This table collects 12 films with (0001) faces together with their work function and density of states near the Fermi level. The values come from calculations with PBEsol, run in GPAW 26.7.0.

```
crystal       crystal structure                     film  work function (eV)  DOS within 0.2 eV of the Fermi level (states/eV per atom)
TaSi2(0001)              P6_422                    4.4 Å               4.415                                                      0.611
CdAg3(0001)            P6_3/mmc                    9.5 Å               4.631                                                      0.439
BaPb3(0001)                R-3m                   14.3 Å               3.236                                                      0.455
GaRu3(0001)            P6_3/mmc                    8.6 Å               4.803                                                      1.368
Y(0001)                     hcp                   16.7 Å               3.329                                                      2.238
Pt2Si3(0001)           P6_3/mmc                   18.0 Å               4.317                                                      0.306
Pt2Sn3(0001)           P6_3/mmc                   19.5 Å               3.976                                                      0.399
Cu(0001)                      –  13 Å, Cu at the surface               4.825                                                      0.346
RhIr(0001)                    –   9 Å, Ir at the surface               5.671                                                      1.548
Sc(0001)                    hcp                    7.6 Å               3.553                                                      2.529
Rh3W(0001)             P6_3/mmc                    6.5 Å               5.331                                                      1.371
Pb(0001)                    hcp                    8.7 Å               4.168                                                      0.872
```

In this table, the work function and the density of states near the Fermi level are not related in any clear way. The work function runs from 3.236 eV for BaPb3(0001) up to 5.671 eV for RhIr(0001).